## Calculated values of lattice parameter a, density and band gap for crystals with the antifluorite structure

Calculations with PBE+D3(BJ) in SIESTA yield the lattice parameter a, density and band gap for 6 crystals with the antifluorite structure. These values make up the table. The formula alone fixes the mean atomic mass listed in the table.

```json
[
  {"crystal": "Li2Te", "a (Å)": 6.3917, "density (g/cm³)": 3.599, "mean atomic mass (u)": 47, "band gap (eV)": 2.76},
  {"crystal": "Rb2Te", "a (Å)": 8.4451, "density (g/cm³)": 3.292, "mean atomic mass (u)": 100, "band gap (eV)": 2.04},
  {"crystal": "Na2Te", "a (Å)": 7.1869, "density (g/cm³)": 3.106, "mean atomic mass (u)": 58, "band gap (eV)": 2.28},
  {"crystal": "K2Te", "a (Å)": 8.0841, "density (g/cm³)": 2.587, "mean atomic mass (u)": 69, "band gap (eV)": 2.32},
  {"crystal": "Li2O", "a (Å)": 4.5808, "density (g/cm³)": 2.065, "mean atomic mass (u)": 10, "band gap (eV)": 5.08},
  {"crystal": "K2S", "a (Å)": 7.3063, "density (g/cm³)": 1.878, "mean atomic mass (u)": 37, "band gap (eV)": 2.57}
]
```

Of all crystals in the table, Rb2Te has the largest lattice parameter a, at 8.4451 Å. The smallest lattice parameter a belongs to Li2O, at 4.5808 Å. As a rule, a larger lattice parameter a goes with a smaller band gap, though the rule need not hold for every pair. Compare K2Te with Na2Te. The lattice parameter a is 8.0841 Å for K2Te and 7.1869 Å for Na2Te. The band gap, however, is 2.32 eV for K2Te and 2.28 eV for Na2Te, so it is larger for K2Te. Consider Li2Te 6.3917 Å, Na2Te 7.1869 Å, K2Te 8.0841 Å, Rb2Te 8.4451 Å. These crystals differ in a single element from one group, and their lattice parameter a grows with every step down the group.